Mean nearest-neighbour distance, density and density of states near the Fermi level for crystals that contain indium

The table below lists the mean nearest-neighbour distance, density and density of states near the Fermi level of 10 crystals that contain indium. All values were calculated with LDA in the unnamed plane-wave code.

| crystal | mean nearest-neighbour distance (Å) | density (g/cm³) | DOS within 0.2 eV of the Fermi level (states/eV per atom) |
|---|---|---|---|
| In2CoCu (P4/mmm) | 2.6658 | 9.822 | 0.483 |
| InCo4Sn2Sb (I4/mmm) | 2.4929 | 9.153 | 0.781 |
| In3Ni (Cu3Au type) | 2.9857 | 8.893 | 0.467 |
| InBiSeO2 (I4mm) | 2.3805 | 8.604 | 0.173 |
| InAg4Sn2Sb (I4/mmm) | 2.7795 | 8.539 | 0.448 |
| In3Ni (Immm) | 2.6544 | 8.466 | 0.427 |
| Ti2InAg (P4mm) | 2.7754 | 7.760 | 1.003 |
| HfIn2CdO6 (P-6m2) | 2.0543 | 7.716 | 0.113 |
| In4SbN3 (P-43m) | 2.2687 | 6.877 | 0.257 |
| AlInO3 (cubic perovskite) | 1.9700 | 6.542 | 0.256 |

- There is a tendency here: a higher density of states near the Fermi level usually goes along with a larger mean nearest-neighbour distance.
- InCo4Sn2Sb and InAg4Sn2Sb go against this. With 0.781 states/eV per atom, InCo4Sn2Sb has the higher density of states near the Fermi level (for InAg4Sn2Sb it is 0.448 states/eV per atom), but the mean nearest-neighbour distance of InCo4Sn2Sb, 2.4929 Å, is smaller than that of InAg4Sn2Sb, 2.7795 Å.
- We can split the table into two groups: 3 crystals that contain oxygen, with a mean density of states near the Fermi level of 0.181 states/eV per atom, and the rest, with a mean of 0.552 states/eV per atom.
- The highest density of states near the Fermi level belongs to Ti2InAg (1.003 states/eV per atom), and the lowest to HfIn2CdO6 (0.113 states/eV per atom).

These results don't tell us which crystals can be made in practice. Some of the crystals here exist only on paper.